The table lists the density of states near the Fermi level, mean nearest-neighbour distance and density of 14 crystals of space group Pmmm, calculated with PBE in SIESTA. One column is not a calculated result: the mean atomic mass, which is fixed by the formula.

```
crystal,DOS within 0.2 eV of the Fermi level (states/eV per atom),mean atomic mass (u),mean nearest-neighbour distance (Å),density (g/cm³)
Mg3SnTe2Se2,0.06,76,2.9079,4.8
TaW2Mo,0.41,161,2.7716,16.2
CaFeSO,0.44,36,2.2332,3.6
InAu2Pd,0.46,154,2.9233,14.2
Ta2AlCu,0.53,113,2.7823,11.7
HfTi3Si4,0.55,54,2.6450,5.8
NbPtSi2,0.58,86,2.6861,9.6
Ti2SiGe,0.62,49,2.6429,5.2
Ta2AlAg,0.63,124,2.7675,11.9
Ta2AlIr,0.64,145,2.7713,14.8
Sn2NClF4,0.73,45,2.1646,3.5
CaCoSO,0.75,37,2.2003,3.7
CoNiIrMo,1.11,101,2.6017,13.2
NiPdPtRu,1.63,115,2.6999,13.7
```

In most cases, a crystal with a higher mean atomic mass also has a larger mean nearest-neighbour distance. Ta2AlAg goes against this tendency. Its mean atomic mass is higher than that of Mg3SnTe2Se2 (124 u against 76 u), yet its mean nearest-neighbour distance, 2.7675 Å, is smaller than the 2.9079 Å of Mg3SnTe2Se2. Another case to look at is Ta2AlIr compared with Ta2AlCu. Although Ta2AlIr has the higher mean atomic mass of the two, at 145 u against 113 u, its mean nearest-neighbour distance is smaller: 2.7713 Å for Ta2AlIr, 2.7823 Å for Ta2AlCu. Looking at the mean nearest-neighbour distance column, the largest value belongs to InAu2Pd (2.9233 Å) and the smallest to Sn2NClF4 (2.1646 Å).